# The minimum optical phonon frequency, Young's modulus and elastic constant C44 of crystals of space group F-43m from calculation

We calculated the minimum optical phonon frequency, Young's modulus and elastic constant C44 of 8 crystals of space group F-43m with PET-MAD-S 1.6 in UPET 0.3.1 and list the results below.

```
crystal     min. optical phonon at Γ (cm⁻¹)  Young's modulus (GPa)  C44 (GPa)
LiTlGeF6                               91.0                     18      20.15
CsRbInAgI6                             27.3                     29       8.81
Na2CdSi                               135.1                     46      19.67
Li2AuSn                               112.1                     77      54.61
LuYAgOs                                93.0                     92      38.41
Li2AuGe                               125.7                     94      70.55
GaW4Te8                                67.0                    108      43.51
MgZrInIr                              122.5                    133      76.75
```

No crystal in the table exceeds MgZrInIr in Young's modulus, at 133 GPa, and none falls below LiTlGeF6, at 18 GPa. Crystals with a higher elastic constant C44 tend to have a higher Young's modulus as well. The trend does not hold for LiTlGeF6 relative to CsRbInAgI6. The elastic constant C44 is higher for LiTlGeF6 (20.15 GPa) than for CsRbInAgI6 (8.81 GPa), while the Young's modulus is lower for LiTlGeF6 (18 GPa) than for CsRbInAgI6 (29 GPa).

Calculations of this kind do not show whether all of these crystals can be made, and some of them exist only on paper.